For 12 crystals that contain boron the table gives mean nearest-neighbour distance, Young's modulus and bulk modulus, each value calculated at the SevenNet-l3i5 level with SevenNet 0.13.0.

```
crystal          mean nearest-neighbour distance (Å)  Young's modulus (GPa)  bulk modulus (GPa)
B4SbP3 (Amm2)                                 2.0112                 240.20                 187
GaBAsN (P3m1)                                 1.7738                 101.35                  88
LaZn2B (P6_222)                               2.3646                  20.93                  67
FeCo3B2 (Fmm2)                                2.1281                 267.31                 240
AlB5P6 (Cm)                                   1.9862                 218.38                 166
CoNiB2 (Pmn2_1)                               1.9436                 235.92                 291
B4BiP3 (Amm2)                                 2.0284                 236.62                 133
Fe3OsB8 (Amm2)                                1.8676                 261.47                 244
B4AsP3 (Amm2)                                 1.9794                 166.97                 131
CrCoB2 (Pmn2_1)                               1.9631                 260.79                 249
MnFeB8 (P2/m)                                 1.7711                 277.86                 246
Fe5Ni3B4 (Pm)                                 2.0755                 241.57                 202
```

If you run down the column, MnFeB8 has the highest Young's modulus at 277.86 GPa, and LaZn2B has the lowest at 20.93 GPa. The bulk modulus and the Young's modulus go the same way on the whole, in that the higher the one, the higher the other, as a rule rather than without fail. The tendency does not hold for every pair. CoNiB2 has the higher bulk modulus (291 GPa against 240 GPa for FeCo3B2), yet its Young's modulus of 235.92 GPa is lower than that of FeCo3B2, at 267.31 GPa.